### Calculated density and bulk modulus for crystals of space group Imm2 that contain phosphorus

The table lists density and bulk modulus for 16 crystals of space group Imm2 that contain phosphorus, calculated with PET-OMat-S in UPET.

```
crystal        density (g/cm³)  bulk modulus (GPa)
Al3P2N                     2.6               100.7
Al4In4Bi4AsP3              5.5                45.0
TiSnP2N6                   3.8               164.9
In7AsP6                    4.7                56.5
In5As2P3                   4.9                53.4
AlGaInP3                   3.7                71.8
AlGa2In2P5                 4.0                69.7
Al4In4Bi4As3P              5.6                43.8
Ga3BiSbP                   5.7                47.1
In7As2P5                   4.8                54.8
Ga2InSbP2                  4.8                56.6
Al5As3P2                   3.1                72.5
Al2GaSbP2                  3.6                66.0
GaInBP3                    4.2                87.8
AlGa2P3                    3.4                77.2
GaIn4As2P3                 4.8                56.2
```

A higher bulk modulus is mostly accompanied by a lower density. TiSnP2N6 and Al5As3P2 deviate from this tendency. TiSnP2N6 has the higher bulk modulus of the two (164.9 GPa against 72.5 GPa), yet its density is higher than that of Al5As3P2 (3.8 g/cm³ against 3.1 g/cm³). Splitting the table into the 3 crystals that contain bismuth and the remainder gives mean densities of 5.6 g/cm³ and 4.0 g/cm³, respectively. The highest density in the table belongs to Ga3BiSbP (5.7 g/cm³), the lowest to Al3P2N (2.6 g/cm³).